The table lists density of states near the Fermi level, change in volume per atom and distance to the site's neighbours for 6 point defects in crystals that contain indium. All values were calculated with HSE12s in the unnamed plane-wave code.

| crystal | crystal structure | defect | DOS within 0.4 eV of the Fermi level (states/eV per atom) | change in volume (%) | mean distance to neighbours (Å) |
|---|---|---|---|---|---|
| Ti3In | P6_3/mmc | Zn-doped, cell of 24 atoms | 0.802 | −1.30 | 2.880 |
| InRh | CsCl type | 12.5% Ni | 0.417 | −0.69 | 2.730 |
| Ti2InN | P6_3/mmc | Sn-doped, cell of 32 atoms | 0.380 | −0.13 | 2.993 |
| Hf4InN3 | P6_3/mmc | O-doped, cell of 48 atoms | 0.239 | 0.08 | 2.297 |
| InTe | rock salt | Bi-doped, cell of 32 atoms | 0.406 | 1.22 | 3.143 |
| InNi | CsCl type | 25% Co | 0.239 | 3.12 | 2.718 |

The change in volume per atom and the density of states near the Fermi level tend to move in opposite directions in this table. One exception is Bi-doped InTe. Its change in volume per atom of 1.22 % exceeds the −0.13 % of Sn-doped Ti2InN. Its density of states near the Fermi level, 0.406 states/eV per atom, is nevertheless higher than the 0.380 states/eV per atom of Sn-doped Ti2InN.